Shear modulus and maximum zone-centre phonon frequency without LO shift for a set of crystals that contain tellurium

In CP2K, we ran PBE calculations on 16 crystals that contain tellurium. The table holds the resulting shear modulus and maximum zone-centre phonon frequency without LO shift.

| crystal | shear modulus (GPa) | max. phonon at Γ, no LO shift (cm⁻¹) |
|---|---|---|
| K2LaAlTe4 (C2/m) | 15 | 236.5 |
| CdHg2Te2Se (P3m1) | 13 | 151.4 |
| Cd2TeSe (P3m1) | 13 | 163.6 |
| ZnSnTeSe (R3m) | 18 | 213.6 |
| Hg4TeSeS2 (P3m1) | 13 | 247.4 |
| CdPbTeSe (R3m) | 19 | 125.0 |
| CdPbTeS (R3m) | 16 | 166.4 |
| MgTe (zinc blende) | 16 | 247.7 |
| Cd4Te2SeS (Pm) | 13 | 243.5 |
| IrTe2 (Pnnm) | 37 | 187.7 |
| SnPb6Te7 (R-3) | 25 | 95.8 |
| K2LaScTe4 (C2/m) | 17 | 199.1 |
| Cd4TeSeS2 (P3m1) | 14 | 269.3 |
| ScCuTe2 (R-3m) | 17 | 214.0 |
| ReMoTe2C2 (P2/m) | 68 | 812.5 |
| ZnHgSiTe4 (I-4) | 15 | 340.2 |

The highest maximum zone-centre phonon frequency without LO shift in the table belongs to ReMoTe2C2 and the lowest maximum zone-centre phonon frequency without LO shift to SnPb6Te7. The shear modulus and the maximum zone-centre phonon frequency without LO shift vary here without any evident relation to each other. If you split the table into the 3 crystals that contain lead and the rest, the mean maximum zone-centre phonon frequency without LO shift is 129.1 cm⁻¹ for the first group and 271.3 cm⁻¹ for the second.

Whether all of these crystals can be made is not something these calculations can show. Some exist only as computed structures.